Table: change in volume per atom, substitution energy and distance to the site's neighbours of silicon-doped crystals

Below are 9 silicon-doped crystals with their change in volume per atom, substitution energy and distance to the site's neighbours. All values were calculated with PBEsol in Quantum ESPRESSO.

```
crystal    crystal structure                      defect  change in volume (%)  substitution energy (eV)  mean distance to neighbours (Å)
AlP              zinc blende  Si-doped, cell of 32 atoms                  -1.1                       1.6                            2.280
AlGaCu2O4              P-3m1  Si-doped, cell of 32 atoms                  -0.9                      -0.5                            1.822
AlGaIn2N4                I-4  Si-doped, cell of 32 atoms                  -0.7                      -1.3                            1.785
AlN                rock salt  Si-doped, cell of 54 atoms                   0.6                       4.1                            2.009
NaPN2                  I-42d  Si-doped, cell of 32 atoms                   1.8                       0.8                            1.723
Sc4AlN5                 R-3m  Si-doped, cell of 40 atoms                   3.2                       7.4                            2.413
HfMoC                   P31m  Si-doped, cell of 27 atoms                   3.5                       2.6                            2.614
Sc2AlInN4             I4/mmm  Si-doped, cell of 32 atoms                   5.2                       6.9                            2.422
YSc4GaN6                P2/m  Si-doped, cell of 24 atoms                   8.5                       4.8                            2.623
```

On the whole, crystals with a larger distance to the site's neighbours also have a larger change in volume per atom, though not without exceptions. There are exceptions, such as Si-doped AlP compared with Si-doped NaPN2. The distance to the site's neighbours is larger for Si-doped AlP, at 2.280 Å rather than 1.723 Å, and yet the change in volume per atom is smaller, at -1.1 % rather than 1.8 %. The change in volume per atom is largest for Si-doped YSc4GaN6, at 8.5 %, and smallest for Si-doped AlP, at -1.1 %. The defects are all neutral, and their energies refer to atoms exchanged with the pure elements.